**Table of crystals of space group P3m1 with volume per atom and density**

The following table holds volume per atom and density of 9 crystals of space group P3m1, as computed with PBEsol in VASP. The mean atomic mass is not a calculated result. It follows directly from the formula.

```
crystal      volume per atom (Å³)  density (g/cm³)  mean atomic mass (u)
Ga3InP4                     21.37             4.35                 55.99
SiGe6Sn5                    27.24             5.37                 88.12
Mg2Zn3Cd3O8                 13.42             5.49                 44.37
TiNb2CN2                    10.30             7.35                 45.62
Bi4P2Te5Se                  28.97             7.71                134.57
Ge2Pb9C                     33.85             8.27                168.51
Nb2MoCN2                    10.52             8.47                 53.63
Zr2WMo3N6                   10.50             9.73                 61.52
Ga2NiAu                     14.98            10.95                 98.78
```

Among these crystals, Ge2Pb9C shows the largest volume per atom (33.85 Å³), while TiNb2CN2 shows the smallest (10.30 Å³). The mean atomic mass and the volume per atom tend to rise together here: a higher mean atomic mass usually comes with a larger volume per atom. Not every pair follows the pattern. For Zr2WMo3N6 and Mg2Zn3Cd3O8, the mean atomic masses are 61.52 u and 44.37 u, so Zr2WMo3N6 has the higher mean atomic mass, yet the volumes per atom are 10.50 Å³ and 13.42 Å³, and the volume per atom of Zr2WMo3N6 is the smaller one. Mean volume per atom: 10.44 Å³ for the 3 crystals that contain nitrogen, 23.30 Å³ for all others.